## Calculated Poisson's ratio, shear modulus and density of crystals that contain indium

The values below are Poisson's ratio, shear modulus and density of 11 crystals that contain indium, computed with GFN1-xTB as implemented in tblite. These calculations do not show whether all of these crystals can be made, and some exist only on paper.

\begin{tabular}{lrrrr}
\hline
crystal & structure & Poisson's ratio & shear modulus (GPa) & density (g/cm³) \\
\hline
AlGa3InP5 & R3m & 0.283 & 35.9 & 3.685 \\
Al2Ga3InAs5P & Cm & 0.299 & 26.4 & 4.681 \\
Ga3InAs4 & Pm-3m & 0.351 & 27.3 & 6.796 \\
In4AsP3 & Amm2 & 0.344 & 22.1 & 4.836 \\
In2AsP & Pmm2 & 0.360 & 18.5 & 5.107 \\
In5AsP4 & Imm2 & 0.342 & 23.2 & 4.777 \\
GaIn3AsN3 & Cm & 0.398 & 14.4 & 6.121 \\
Ga3InAsN3 & P3m1 & 0.327 & 30.7 & 5.591 \\
Al2In3P5 & R3m & 0.318 & 28.1 & 3.759 \\
In6P5N & C222 & 0.331 & 25.4 & 4.761 \\
Al2InP3 & P3m1 & 0.305 & 30.7 & 3.134 \\
\hline
\end{tabular}

Where the density is higher, the Poisson's ratio is usually higher too. Compare Ga3InAsN3 and In4AsP3: the density is 5.591 g/cm³ for Ga3InAsN3 and 4.836 g/cm³ for In4AsP3, yet the Poisson's ratio of Ga3InAsN3, 0.327, is lower than that of In4AsP3, 0.344.

The highest density in the table belongs to Ga3InAs4 (6.796 g/cm³), the lowest to Al2InP3 (3.134 g/cm³). For the 8 crystals that contain phosphorus, the mean density comes to 4.343 g/cm³. The remaining crystals average 6.169 g/cm³.